Point defects in crystals that contain silicon and their maximum gap near the Fermi level and defect formation energy

This table covers 8 point defects in crystals that contain silicon. For each crystal it gives the maximum gap near the Fermi level and defect formation energy. The values come from calculations with r2SCAN in VASP 6.6.1.

\begin{tabular}{lrrrr}
\hline
crystal & crystal structure & defect & max. gap near the Fermi level (eV) & defect formation energy (eV) \\
\hline
SiP & – & Si-on-P antisite (site 1 of 3), sheet, cell of 36 atoms & 1.1 & 2.4 \\
SiGe4 & C2/m & Si-on-Ge antisite (site 3 of 4), cell of 30 atoms & 0.7 & 0.0 \\
Si3Ge3N8 & P3 & Li interstitial, cell of 29 atoms & 3.6 & 1.1 \\
SiGe & C2/m & Ge-on-Si antisite (site 3 of 3), cell of 36 atoms & 0.7 & 0.0 \\
SrSiO3 & cubic perovskite & Sr vacancy, cell of 39 atoms & 3.7 & 9.0 \\
K6Si2O7 & P2\_1/c & O vacancy (site 2 of 4), cell of 29 atoms & 2.6 & 6.1 \\
SiGe2Sn3N8 & Pm & Sn-on-Ge antisite (site 2 of 2), cell of 28 atoms & 1.4 & 1.3 \\
ScInSi2O7 & C2 & Si vacancy, cell of 32 atoms & 2.6 & 15.6 \\
\hline
\end{tabular}

As a rule, a higher defect formation energy goes with a larger maximum gap near the Fermi level in this table. Compare the Si-on-P antisite in SiP with the Li interstitial in Si3Ge3N8. The Si-on-P antisite in SiP has a defect formation energy of 2.4 eV, the Li interstitial in Si3Ge3N8 one of 1.1 eV. Still, the Si-on-P antisite in SiP has a smaller maximum gap near the Fermi level, with 1.1 eV against 3.6 eV. Take the 3 crystals that contain oxygen. Their maximum gaps near the Fermi level average 3.0 eV. The remaining crystals average 1.5 eV.

We consider neutral defects only. The defect energies refer to exchange of atoms with the pure elements.